## Calculated electron affinity, minimum direct gap and ionisation energy of films that contain nitrogen

The table lists the electron affinity, minimum direct gap and ionisation energy of 8 films that contain nitrogen, calculated with AM05 in SIESTA 5.4.2. These calculations were performed on structures that had already been relaxed at the PBE level.

\begin{tabular}{lrrrrr}
\hline
crystal & crystal structure & film & electron affinity (eV) & minimum direct gap (eV) & ionisation energy (eV) \\
\hline
Y3Sc2InN6(010) & – & 7 Å, Y at the surface & 2.329 & 0.7 & 3.00 \\
AlGaIn2N4(010) & Cm & 8.4 Å & 4.335 & 0.9 & 5.20 \\
Al2GaInN4(11-20) & P3m1 & 6.5 Å & 3.968 & 1.4 & 5.41 \\
Sc2AlIn2N5(010) & Imm2 & 6.9 Å & 3.126 & 1.0 & 4.03 \\
Ba3BiN(10-10) & P6\_3/mmc & 13.5 Å & 1.702 & 0.6 & 2.32 \\
La2YSc2InN6(010) & – & 7 Å, La at the surface & 1.230 & 0.3 & 1.55 \\
In5AsN4(100) & Imm2 & 5.5 Å & 4.256 & 0.6 & 4.75 \\
GaAl3N4(010) & Cm & 7.9 Å & 3.156 & 2.5 & 5.61 \\
\hline
\end{tabular}

Of all entries, GaAl3N4(010) has the largest minimum direct gap, at 2.5 eV, and La2YSc2InN6(010) the smallest, at 0.3 eV. A tendency is seen for the ionisation energy to be higher where the minimum direct gap is larger. One deviation is found for Y3Sc2InN6(010) and In5AsN4(100). The minimum direct gap is 0.7 eV for Y3Sc2InN6(010) and 0.6 eV for In5AsN4(100), while the ionisation energy is 3.00 eV and 4.75 eV, so the ionisation energy of Y3Sc2InN6(010) is lower despite its larger minimum direct gap. When the table is divided into the 3 crystals that contain gallium and the rest, mean values of the minimum direct gap of 1.6 eV and 0.6 eV are found.